The table lists the effective hole mass, effective electron mass and band gap of 14 crystals that contain hafnium, calculated with PBEsol in GPAW 26.7.0. The mean atomic mass column follows from the formulas and is not an outcome of the calculations.

```
crystal           structure  hole mass (mₑ)  electron mass (mₑ)  band gap (eV)  mean atomic mass (u)
HfTi2SiO8              Pmmm           2.360                0.87            1.3                    36
HfSi2GeO8              Pmmm           1.719                0.43            1.6                    36
HfSiGe2O8              Pmmm           1.765                0.34            1.5                    40
HfSi2SnO8              Pmmm           1.500                0.46            1.9                    40
HfSiGe2N4O2              P1           3.501                0.44            3.1                    44
Zr2HfTiO8             I-42m           1.577                2.90            3.4                    45
HfSiGeN4                 Cc           1.453                0.35            1.4                    48
Zr2HfSiC4              P3m1           1.171                0.51            0.6                    55
HfSn3O6              P4/mmm           0.401                0.25            1.7                    63
Ba2ZrHf2TiPb2O12       Fmmm           0.543                0.77            2.8                    69
HfTi2Pb3O9             P4mm           0.495                0.81            1.6                    69
KHf2BiO6               Amm2           1.735                1.06            3.5                    70
RbLaHf2S6            P4/mmm           0.676                0.24            0.3                    77
Hf2SN2                P-3m1           0.397                0.44            0.8                    83
```

The largest effective hole mass in the table belongs to HfSiGe2N4O2 (3.501 mₑ). The smallest belongs to Hf2SN2 (0.397 mₑ). The table shows mean atomic mass and effective hole mass moving in opposite directions: where the mean atomic mass is higher, the effective hole mass is mostly smaller. The tendency does not hold for KHf2BiO6 compared with HfSiGeN4. Although the mean atomic mass of KHf2BiO6 is higher, 70 u as opposed to 48 u, its effective hole mass of 1.735 mₑ is larger than the 1.453 mₑ of HfSiGeN4. A further exception concerns HfSiGe2N4O2 and HfSi2GeO8. HfSiGe2N4O2 has the higher mean atomic mass (44 u against 36 u), yet its effective hole mass (3.501 mₑ) is larger than that of HfSi2GeO8 (1.719 mₑ). Averaged over the 7 crystals that contain silicon, the effective hole mass is 1.924 mₑ. For the remaining crystals the mean is 0.832 mₑ.